Listed below are 14 crystals that contain caesium with their maximum zone-centre phonon frequency without LO shift and minimum direct gap, each worked out in Quantum ESPRESSO 7.5 with PBEsol.

```
crystal            structure  max. phonon at Γ, no LO shift (cm⁻¹)  minimum direct gap (eV)
CsAlC2O6                 R-3                                1436.5                    4.870
CsCaH3      cubic perovskite                                1047.2                    2.882
Cs2SrV4O12            P4/mmm                                 990.0                    2.616
CsBaH3      cubic perovskite                                 982.3                    1.892
CsO                    P-62m                                 848.5                    2.046
Cs2InAgF6              Fm-3m                                 471.9                    1.915
CsSrF3      cubic perovskite                                 347.1                    6.300
Cs2PdCl6               Fm-3m                                 337.9                    1.380
CsBrF                 I4/mmm                                 286.2                    2.594
CsAgCl2                 Cmcm                                 223.9                    2.631
Cs2S                P6_3/mmc                                 152.7                    2.370
Cs2HgS               Heusler                                  98.4                    1.884
CsRbIBr               P4/mmm                                  84.8                    3.838
Cs3I2Br               I4/mmm                                  72.4                    3.870
```

For these crystals, the minimum direct gap and the maximum zone-centre phonon frequency without LO shift appear to vary independently of each other. The minimum direct gap of Cs2SrV4O12, 2.616 eV, is very close to that of CsBrF, 2.594 eV. Their maximum zone-centre phonon frequency without LO shift is not: 990.0 cm⁻¹ for Cs2SrV4O12 and 286.2 cm⁻¹ for CsBrF. No crystal here goes above the minimum direct gap of CsSrF3, which is 6.300 eV, or below that of Cs2PdCl6, which is 1.380 eV.